**Data set: densities of crystals that contain aluminium**

What follows is a table of densities for 16 crystals that contain aluminium, computed with VASP at the PBE level. The column with the mean atomic mass is taken from the formula of each crystal rather than from the calculations.

| crystal | density (g/cm³) | mean atomic mass (u) |
|---|---|---|
| Al3H2 (C2/m) | 1.7 | 16.59 |
| AlBO2 (Cc) | 2.7 | 17.45 |
| Al3BN2 (P3m1) | 2.8 | 19.96 |
| AlN (Cmm2) | 3.2 | 20.49 |
| Al2SiF2 (P6_3/mmc) | 2.9 | 24.01 |
| Al2Si3N (R-3m) | 2.9 | 25.37 |
| CaAl4O (F-43m) | 2.4 | 27.33 |
| AlGa3O6 (P1) | 4.7 | 33.21 |
| LuAl3N4 (Pmn2_1) | 5.4 | 38.99 |
| Ti2Al (P6/mmm) | 4.2 | 40.91 |
| Sc4Al (R-3m) | 3.1 | 41.36 |
| AlGa3N2 (R-3m) | 4.5 | 44.03 |
| AlGa3N2 (P3m1) | 5.2 | 44.03 |
| Zr3AlN4 (P-43m) | 5.2 | 44.59 |
| Al2CuSe4 (I-4) | 4.3 | 61.91 |
| Lu3AlN4 (P4/mmm) | 10.0 | 75.99 |

Of all entries, Lu3AlN4 has the highest density, at 10.0 g/cm³, while Al3H2 has the lowest density, at 1.7 g/cm³. Across the table, crystals with a higher density tend to have a higher mean atomic mass as well, although the trend is not strict. Set against Al2CuSe4, LuAl3N4 breaks the pattern: with 5.4 g/cm³ its density is higher than the 4.3 g/cm³ of Al2CuSe4, but with 38.99 u its mean atomic mass is lower than the 61.91 u of Al2CuSe4. The lower density of Al2CuSe4 despite its heavier atoms comes down to the space they occupy. Each atom of Al2CuSe4 has 24.12 Å³ of volume, compared with 12.02 Å³ for LuAl3N4, and because density is mean atomic mass over volume per atom, the extra room outweighs the extra mass. PBE usually gives volumes slightly larger than measured ones, and so densities that are slightly too low.